### Table of surface energy and mean nearest-neighbour distance for films with (001) faces

This table gives surface energy and mean nearest-neighbour distance for 20 films with (001) faces. Calculations done in SevenNet 0.13.0 at the SevenNet-l3i5 level.

| crystal | crystal structure | film | surface energy (J/m²) | mean nearest-neighbour distance (Å) |
|---|---|---|---|---|
| ScAs(001) | rock salt | 16.2 Å | 0.602 | 2.71 |
| VC(001) | rock salt | 12.5 Å | 1.507 | 1.98 |
| Pd4S(001) | P-42_1c | 5.5 Å | 0.831 | 2.34 |
| MgTi2O5(001) | Cmcm | 10.1 Å | 1.040 | 1.85 |
| MoGe2(001) | Pnma | 17.1 Å | 1.841 | 2.59 |
| HfNi(001) | Cmcm | 10.0 Å | 1.502 | 2.59 |
| Sc2AlN3(001) | I4/mmm | 19.6 Å | 0.791 | 2.06 |
| VF2(001) | rutile | 8.2 Å | 1.034 | 2.07 |
| NiRuSiGe(001) | P2_1 | 14.3 Å | 1.199 | 2.37 |
| PdTeSe(001) | C2/m | 17.3 Å | 0.227 | 2.59 |
| Fe4Co(001) | I4/mmm | 7.1 Å | 3.191 | 2.45 |
| Ta3Si2Ge4(001) | C222 | 6.7 Å | 1.407 | 2.66 |
| LaScO3(001) | Pnma | 8.5 Å | 1.035 | 2.13 |
| FeB4(001) | Pnnm | 9.0 Å | 3.105 | 1.76 |
| ZnWO4(001) | P2/c | 5.0 Å | 0.681 | 1.83 |
| NiB(001) | Cmcm | 10.4 Å | 1.956 | 1.92 |
| Zr2HfCN2(001) | Immm | 14.7 Å | 1.716 | 2.25 |
| SnSb(001) | rock salt | 6.1 Å | 0.120 | 2.93 |
| TiPd(001) | Pmma | 9.8 Å | 1.361 | 2.68 |
| MgF2(001) | Pa-3 | 4.9 Å | 0.668 | 1.94 |

- Largest value of mean nearest-neighbour distance is for SnSb(001) (2.93 Å). Smallest is for FeB4(001) (1.76 Å).
- Sorting by surface energy says little about mean nearest-neighbour distance here.
- Similar surface energy, different mean nearest-neighbour distance: VC(001) (1.507 J/m², 1.98 Å) and HfNi(001) (1.502 J/m², 2.59 Å).